Each of the 13 films with (110) faces in this table has its ionisation energy, electron affinity and band gap given, calculated with PBE in CP2K.

| crystal | crystal structure | film | ionisation energy (eV) | electron affinity (eV) | band gap (eV) |
|---|---|---|---|---|---|
| TiO2(110) | P4_2/mnm | 13.0 Å | 7.5 | 5.4 | 2.03 |
| InN(110) | zinc blende | 7.1 Å | 5.3 | 4.7 | 0.62 |
| LaTaO4(110) | C2/m | 7.7 Å | 6.1 | 1.8 | 4.21 |
| K2SiF6(110) | Fm-3m | 11.7 Å | 8.4 | 1.6 | 6.73 |
| CsI(110) | rock salt | 16.7 Å | 4.8 | 1.6 | 3.22 |
| Zn2NiO3(110) | – | 10 Å, Ni at the surface | 5.2 | 4.9 | 0.28 |
| KCl(110) | CsCl type | 10.8 Å | 5.6 | 1.4 | 4.20 |
| ZnGeP2(110) | I-42d | 7.8 Å | 5.4 | 4.7 | 0.75 |
| Ge(110) | diamond | 10.0 Å, H-capped | 4.4 | 3.8 | 0.57 |
| SiO2(110) | rutile | 15.0 Å | 8.0 | 4.3 | 3.71 |
| SnSiO4(110) | C222_1 | 15.8 Å | 8.5 | 5.9 | 2.53 |
| CsTlBrCl(110) | P4mm | 6.9 Å | 5.2 | 1.6 | 3.63 |
| LaNO4(110) | I4_1/amd | 5.0 Å | 6.0 | 3.2 | 2.74 |

- Crystals with a larger electron affinity mostly have a smaller band gap.
- Compare SnSiO4(110) and Ge(110). The electron affinity of SnSiO4(110) is larger, 5.9 eV against 3.8 eV, but its band gap is larger: 2.53 eV against 0.57 eV.
- The electron affinity ranges from 1.4 eV for KCl(110) up to 5.9 eV for SnSiO4(110).
- Mean electron affinity: 4.2 eV for the 6 crystals that contain oxygen, 2.8 eV for all others.